## Results for crystals of space group P4mm: maximum zone-centre phonon frequency without LO shift, elastic constant C11 and mean nearest-neighbour distance

For 9 crystals of space group P4mm, the maximum zone-centre phonon frequency without LO shift, elastic constant C11 and mean nearest-neighbour distance were calculated with MACE-MPA-0, using MACE. The results are given in the table below.

```
crystal,"max. phonon at Γ, no LO shift (cm⁻¹)",C11 (GPa),mean nearest-neighbour distance (Å)
NiPtSiGe,278.1,190,2.459
TiCuPtMo9,200.9,184,2.728
TiAlCoPt,344.4,200,2.589
CeTi2Si2Sb,285.4,105,2.736
Ga2Fe3Co3Ag2,235.8,186,2.571
Al3NiRhRu,344.8,311,2.549
Zr2HfTiN4,542.8,432,2.195
MnFeNi9Pt,257.8,284,2.513
ScMnBC,1169.0,205,1.862
```

The elastic constant C11 ranges from 105 GPa for CeTi2Si2Sb to 432 GPa for Zr2HfTiN4. In most cases, a higher elastic constant C11 goes together with a smaller mean nearest-neighbour distance. One exception: Al3NiRhRu has a higher elastic constant C11 than NiPtSiGe (311 GPa against 190 GPa), while the mean nearest-neighbour distance of Al3NiRhRu is larger (2.549 Å against 2.459 Å).